Table of mean nearest-neighbour distance, work function, density of states near the Fermi level and surface energy for films with (110) faces that contain iridium

The table below lists the mean nearest-neighbour distance, work function, density of states near the Fermi level and surface energy of 8 films with (110) faces that contain iridium, all calculated with r2SCAN in the unnamed plane-wave code.

\begin{tabular}{lrrrrrr}
\hline
crystal & crystal structure & film & mean nearest-neighbour distance (Å) & work function (eV) & DOS within 0.2 eV of the Fermi level (states/eV per atom) & surface energy (J/m²) \\
\hline
IrO2(110) & I4\_1/amd & 4.1 Å & 1.917 & 5.317 & 0.75 & 2.1 \\
ZnAlIr4B4(110) & C2/m & 11.3 Å & 2.172 & 4.849 & 0.46 & 2.5 \\
IrRuSi2(110) & P4/mmm & 19.0 Å & 2.479 & 4.839 & 0.40 & 0.5 \\
Al2CoIr(110) & Heusler & 12.4 Å & 2.483 & 4.997 & 0.37 & 2.2 \\
IrRuSiGe(110) & P4mm & 10.3 Å & 2.488 & 4.881 & 0.45 & 1.2 \\
Al2CuIr(110) & Cmme & 10.8 Å & 2.507 & 4.795 & 0.29 & 1.8 \\
LaIrP(110) & I4\_1md & 7.3 Å & 2.534 & 3.338 & 0.47 & 1.1 \\
In2Ir(110) & antifluorite & 4.5 Å & 2.645 & 4.284 & 0.57 & 1.1 \\
\hline
\end{tabular}

There is a clear tendency here for a larger mean nearest-neighbour distance to come with a smaller work function. Al2CoIr(110) and ZnAlIr4B4(110) go against this trend. Al2CoIr(110) has the larger mean nearest-neighbour distance (2.483 Å against 2.172 Å), yet its work function is larger, at 4.997 eV against 4.849 eV. The same thing happens with IrRuSiGe(110) and IrRuSi2(110). With 2.488 Å, IrRuSiGe(110) has the larger mean nearest-neighbour distance of the two (IrRuSi2(110) has 2.479 Å), and still its work function is larger, at 4.881 eV against 4.839 eV for IrRuSi2(110).